The following table gives the calculated lattice parameter a and minimum direct gap for each of 7 crystals of space group Pmn2_1. All values were obtained with rev-vdW-DF2 in Quantum ESPRESSO 7.5.

\begin{tabular}{lrr}
\hline
crystal & a (Å) & minimum direct gap (eV) \\
\hline
GePbSeS & 4.07 & 0.5 \\
Ge2PBr & 3.77 & 1.2 \\
GePbPBr & 3.87 & 1.0 \\
Mo2Se3S & 3.27 & 1.2 \\
Tl2NCl & 3.58 & 0.7 \\
GeO & 3.00 & 1.9 \\
GeSnSeS & 3.94 & 1.1 \\
\hline
\end{tabular}

A general tendency may be observed here: the larger the minimum direct gap, the smaller, as a rule, the lattice parameter a. One exception is GeSnSeS. Its minimum direct gap of 1.1 eV exceeds the 0.7 eV of Tl2NCl, while its lattice parameter a, at 3.94 Å, is larger than that of Tl2NCl, at 3.58 Å. The largest minimum direct gap in the table belongs to GeO (1.9 eV), the smallest to GePbSeS (0.5 eV).